**Calculated maximum atomic spin moment, outward shift of the neighbours and defect formation energy for point defects in crystals that contain nickel**

Below, maximum atomic spin moment, outward shift of the neighbours and defect formation energy for 10 point defects in crystals that contain nickel. All of it was calculated in VASP at the PBEsol level.

| crystal | crystal structure | defect | max. spin moment of an atom (μB) | mean outward shift of neighbours (Å) | defect formation energy (eV) |
|---|---|---|---|---|---|
| MnNi2Si | Heusler | Ni vacancy, cell of 31 atoms | 3.3 | −0.11 | 0.7 |
| MnNiSb | half-Heusler | Ni vacancy, cell of 23 atoms | 3.7 | −0.06 | 1.3 |
| Fe3Ni | Fm-3m | Fe vacancy (next to 4 Fe and 4 Ni), cell of 31 atoms | 2.7 | −0.05 | 1.6 |
| Sr2NiMoO6 | I4/m | Mo-on-Ni antisite, cell of 40 atoms | 1.5 | −0.04 | −2.0 |
| Li2FeNiO4 | I-4m2 | Ni-on-Li antisite (site 2 of 2), cell of 32 atoms | 2.9 | −0.04 | 3.4 |
| FeNiB2 | Amm2 | Fe-on-Ni antisite, cell of 24 atoms | 0.9 | −0.03 | −0.4 |
| TiNi4Mo | F-43m | Mo-on-Ti antisite, cell of 24 atoms | 0.2 | −0.01 | 0.6 |
| FeNi3 | Cu3Au type | Ni-on-Fe antisite, cell of 32 atoms | 2.8 | 0.00 | 0.0 |
| CeNiAs | P6_3/mmc | Ce vacancy, cell of 23 atoms | 0.5 | 0.01 | 3.6 |
| MgTi2NiO6 | R3 | Mg vacancy, cell of 39 atoms | 1.4 | 0.11 | 6.7 |

A larger maximum atomic spin moment usually comes with a smaller outward shift of the neighbours here, with some exceptions. Compare the Mg vacancy in MgTi2NiO6 and the Mo-on-Ti antisite in TiNi4Mo. The maximum atomic spin moment of the Mg vacancy in MgTi2NiO6 is larger (1.4 μB against 0.2 μB), but its outward shift of the neighbours is larger (0.11 Å against −0.01 Å). The same thing happens with the Ni-on-Fe antisite in FeNi3 and the Mo-on-Ni antisite in Sr2NiMoO6. The Ni-on-Fe antisite in FeNi3 has the larger maximum atomic spin moment of the two, 2.8 μB compared with 1.5 μB, and still its outward shift of the neighbours of 0.00 Å is larger than that of the Mo-on-Ni antisite in Sr2NiMoO6, which is −0.04 Å. The Ni vacancy in MnNiSb has the largest maximum atomic spin moment in the table, 3.7 μB, while the Mo-on-Ti antisite in TiNi4Mo has the smallest, 0.2 μB. We treat the defects as neutral, with energies for atoms exchanged with the pure elements.